The table lists the distance to the site's neighbours, maximum gap near the Fermi level, change in volume per atom and substitution energy of 12 silver-doped crystals, calculated with r2SCAN in the unnamed code.

```
crystal     crystal structure                      defect  mean distance to neighbours (Å)  max. gap near the Fermi level (eV)  change in volume (%)  substitution energy (eV)
Si3SnO8                  Immm  Ag-doped, cell of 48 atoms                           2.0215                               3.309                   3.0                    10.153
Al2O3                    R-3c  Ag-doped, cell of 70 atoms                           2.1028                               4.655                   1.6                     9.976
Mg2GeO4                spinel  Ag-doped, cell of 56 atoms                           2.2293                               2.326                   1.5                     7.176
MgWO4                    P2/c  Ag-doped, cell of 24 atoms                           2.2186                               2.082                   3.5                     6.901
MgMoO4                   C2/m  Ag-doped, cell of 24 atoms                           2.2351                               2.525                   3.8                     6.840
SrGa2Te4                 Cccm  Ag-doped, cell of 28 atoms                           3.6532                               0.369                  -1.8                     4.946
Mg7ZnS8                  Cmmm  Ag-doped, cell of 48 atoms                           2.6393                               1.778                   0.4                     4.102
MgIn2S4                spinel  Ag-doped, cell of 28 atoms                           2.5036                               1.992                   0.2                     3.747
Zn2Cd2HgS5                R3m  Ag-doped, cell of 40 atoms                           2.5267                               1.094                   0.6                     2.373
Zn4CdTe4Se               Imm2  Ag-doped, cell of 50 atoms                           2.7019                               1.551                  -0.5                     1.540
CuSbS2                   Pnma  Ag-doped, cell of 32 atoms                           2.4797                               0.769                  -0.2                     0.934
GaCd2CuS4               I-42m  Ag-doped, cell of 40 atoms                           2.5531                               0.993                   1.4                     0.167
```

The distance to the site's neighbours of Ag-doped SrGa2Te4, 3.6532 Å, is the maximum of the set. The minimum, 2.0215 Å, belongs to Ag-doped Si3SnO8. A larger distance to the site's neighbours is mostly accompanied by a smaller maximum gap near the Fermi level. For Ag-doped Mg7ZnS8 and Ag-doped CuSbS2 the trend does not hold: Ag-doped Mg7ZnS8 has the larger distance to the site's neighbours (2.6393 Å, 2.4797 Å for Ag-doped CuSbS2), and its maximum gap near the Fermi level of 1.778 eV is larger than the 0.769 eV of Ag-doped CuSbS2. The tendency is also broken by Ag-doped MgMoO4 relative to Ag-doped MgWO4: distance to the site's neighbours of 2.2351 Å against 2.2186 Å, but maximum gap near the Fermi level of 2.525 eV against 2.082 eV, so the maximum gap near the Fermi level of Ag-doped MgMoO4 is larger despite its larger distance to the site's neighbours.